## Calculated effective electron masses for crystals that contain lithium

Below are effective electron masses of 6 crystals that contain lithium. None of the values is measured. They were computed in GPAW with local orbitals with PBE. The structures were relaxed beforehand with PBEsol. Unlike the other columns, the mean atomic mass is taken from the formula.

```
crystal       structure  electron mass (mₑ)  mean atomic mass (u)
LiCuCl2          Pmn2_1                0.36                 35.35
Li4GeO4             P-1                0.61                 18.27
Li2NbBiO6            R3                0.63                 41.18
Li2Te      antifluorite                0.26                 47.16
LiCuI2           Pmn2_1                0.23                 81.07
LiCuBr2          Pmn2_1                0.27                 57.57
```

The trend is negative. A larger effective electron mass usually comes with a lower mean atomic mass. The trend fails for Li2NbBiO6 and LiCuCl2. By effective electron mass, Li2NbBiO6 is ahead: 0.63 mₑ against 0.36 mₑ. By mean atomic mass, the result is higher for Li2NbBiO6: 41.18 u against 35.35 u. Split the table by whether the crystals contain copper. The 3 that do average 0.29 mₑ in effective electron mass. The rest average 0.50 mₑ.